Calculated density of states near the Fermi level, change in volume per atom and distance to the site's neighbours for point defects in crystals that contain gold

In this experiment 9 point defects in crystals that contain gold were calculated with r2SCAN in the unnamed code, and their density of states near the Fermi level, change in volume per atom and distance to the site's neighbours are set out below.

\begin{tabular}{lrrrrr}
\hline
crystal & crystal structure & defect & DOS within 0.4 eV of the Fermi level (states/eV per atom) & change in volume (\%) & mean distance to neighbours (Å) \\
\hline
Au3Pt5 & I4/mmm & Ag-doped, cell of 32 atoms & 0.8 & -0.1 & 2.8239 \\
LaAu & Cmcm & Li-doped, −0.5\% biaxial strain in the (001) plane, cell of 24 atoms & 0.8 & 0.5 & 3.1913 \\
Ni3Au3Sn2 & R-3m & 16.7\% Zn & 0.4 & -2.2 & 2.6284 \\
AuSn & NiAs type & 25\% Y & 0.4 & 2.0 & 2.9238 \\
AuSnSb & P2\_13 & Ge-doped, cell of 24 atoms & 0.4 & -1.2 & 2.6719 \\
CuAgAu3Sn3 & Pm & 16.7\% Cd & 0.4 & 1.6 & 2.8673 \\
In3Au4Sn3 & P3m1 & Cu-doped, cell of 30 atoms & 0.3 & -1.3 & 2.7451 \\
In2Au & antifluorite & 6.25\% Ag & 0.3 & -0.8 & 2.8766 \\
AgAu7 & Fm-3m & Pd-doped, cell of 32 atoms & 0.3 & -0.6 & 2.8876 \\
\hline
\end{tabular}

On the whole, the change in volume per atom is larger where the distance to the site's neighbours is larger. A departure from this is found for In2Au with 6.25% Ag and Ag-doped Au3Pt5. Although the distance to the site's neighbours of In2Au with 6.25% Ag is larger (2.8766 Å versus 2.8239 Å), its change in volume per atom is smaller (-0.8 % versus -0.1 %).